The table below lists the formation energy and volume per atom of 7 crystals of space group Amm2, as I calculated them with PET-OMAD-S in UPET.

```
crystal      formation energy (eV/atom)  volume per atom (Å³)
TiTaNbRu3                         -0.41                15.026
V2Si3Ge                           -0.44                12.931
Si15Ge                             0.00                20.183
In4Ag3Au2Sn                       -0.03                20.398
Zn4SeS3                           -0.78                19.974
In2Cu3Ag                           0.05                15.546
Zr3Ru2WSi3                        -0.87                15.807
```

I see no clear relation between the formation energy and the volume per atom in this table. The volume per atom ranges from 12.931 Å³ for V2Si3Ge to 20.398 Å³ for In4Ag3Au2Sn.